The table below collects the volume per atom, formation energy and density for 16 crystals that contain lanthanum, computed with PBE in CP2K.

| crystal | structure | volume per atom (Å³) | formation energy (eV/atom) | density (g/cm³) |
|---|---|---|---|---|
| LaSc2S4Br | P4/mmm | 29.7 | -1.924 | 3.1 |
| CaLaTi2O6 | Fm-3m | 12.1 | -3.143 | 5.1 |
| LaI3 | P6_3/m | 42.1 | -1.726 | 5.1 |
| LaScAl2O6 | R32 | 10.5 | -3.149 | 5.3 |
| LaY3Zr4O14 | R-3m | 13.6 | -3.476 | 5.5 |
| LaScSn | I4/mmm | 30.0 | -0.648 | 5.6 |
| LaRu4P12 | Im-3 | 15.8 | -0.694 | 5.7 |
| LaTaGe2O8 | I-4m2 | 13.0 | -2.204 | 6.3 |
| NaLaHfTiO6 | F-43m | 12.7 | -3.100 | 6.3 |
| La4B2N5 | C2/m | 15.2 | -1.328 | 6.4 |
| La2AlPtGe2 | Imm2 | 23.9 | -0.872 | 7.5 |
| LaSn2Pb | P4/mmm | 29.5 | -0.494 | 8.2 |
| LaPdRuSn2 | I-4m2 | 23.3 | -0.428 | 8.3 |
| La2AlPtPb2 | Imm2 | 28.2 | -0.524 | 9.0 |
| LaHg | CsCl type | 30.3 | -0.514 | 9.3 |
| LaYPt4Sn4 | P4mm | 23.2 | -0.723 | 10.6 |

As a rough rule in this table, a higher formation energy goes along with a higher density, with some exceptions. Take LaSc2S4Br and LaY3Zr4O14, though. The formation energy of LaSc2S4Br is higher, -1.924 eV/atom to -3.476 eV/atom, but its density, at 3.1 g/cm³, is lower than the 5.5 g/cm³ of LaY3Zr4O14. Averaging the formation energy over the 5 crystals that contain oxygen gives -3.014 eV/atom. Over the others it gives -0.898 eV/atom. Nothing in the table has a formation energy above that of LaPdRuSn2, -0.428 eV/atom, or below that of LaY3Zr4O14, -3.476 eV/atom.